Computed band gaps, crystals that contain niobium

The table below lists the band gaps of 8 crystals that contain niobium, which we calculate with HSE06 in the unnamed code. The crystal structures used here are relaxed beforehand with PBEsol. The column for mean atomic mass comes from the formula alone.

| crystal | structure | mean atomic mass (u) | band gap (eV) |
|---|---|---|---|
| NbGaO4 | P-4m2 | 38 | 3.74 |
| NbAlO4 | P-4m2 | 31 | 3.68 |
| NbInO4 | P-4m2 | 45 | 3.37 |
| ScNbO4 | P-4m2 | 34 | 3.33 |
| Ta2NbPSe10 | Pmm2 | 91 | 0.00 |
| Nb7W | I4/mmm | 104 | 0.00 |
| Nb4VN5 | I4/mmm | 49 | 0.00 |
| HfNbVMoO8 | Pmmm | 46 | 0.00 |

We see no steady trend of the band gap in the series NbAlO4 3.68 eV, NbGaO4 3.74 eV, NbInO4 3.37 eV, although only one element moves down its group. As a rule, where the mean atomic mass is higher, the band gap is smaller. The tendency does not hold for NbGaO4 and NbAlO4. With 38 u against 31 u, NbGaO4 has the higher mean atomic mass, yet its band gap (3.74 eV) is larger than that of NbAlO4 (3.68 eV).